Results for crystals that contain tantalum: density, density of states near the Fermi level and volume per atom

Calculations with LDA in GPAW give the density, density of states near the Fermi level and volume per atom listed below for 7 crystals that contain tantalum. The mean atomic mass follows from the chemical formula alone and is not a result of the calculations.

| crystal | structure | mean atomic mass (u) | density (g/cm³) | DOS within 0.2 eV of the Fermi level (states/eV per atom) | volume per atom (Å³) |
|---|---|---|---|---|---|
| TaGe | rock salt | 126.8 | 12.26 | 0.604 | 17.179 |
| TaGe | I4_1md | 126.8 | 12.29 | 0.848 | 17.134 |
| Ta3SiGe2 | P-3m1 | 119.4 | 11.75 | 0.667 | 16.875 |
| Ta6AlAg | Pm-3 | 152.6 | 15.10 | 1.383 | 16.783 |
| Ta3SiB2 | P-3m1 | 98.8 | 12.47 | 0.371 | 13.153 |
| TaCo2 | cubic Laves | 99.6 | 13.87 | 1.504 | 11.921 |
| TaN | NiAs type | 97.5 | 15.62 | 0.254 | 10.362 |

Of all crystals listed, TaGe (rock salt) has the largest volume per atom (17.179 Å³), while TaN has the smallest (10.362 Å³). The volume per atom broadly runs against the density: where the density is higher, the volume per atom is mostly smaller.

One exception concerns TaGe (rock salt) and Ta3SiGe2. The density is higher for TaGe (rock salt) (12.26 g/cm³) than for Ta3SiGe2 (11.75 g/cm³), while the volume per atom of TaGe (rock salt), at 17.179 Å³, is larger than that of Ta3SiGe2, at 16.875 Å³. Although TaGe (rock salt) has the larger volume per atom, it is the denser of the two. The reason is that its atoms are heavier on average, 126.8 u against 119.4 u for Ta3SiGe2, and density is the mean atomic mass divided by the volume per atom.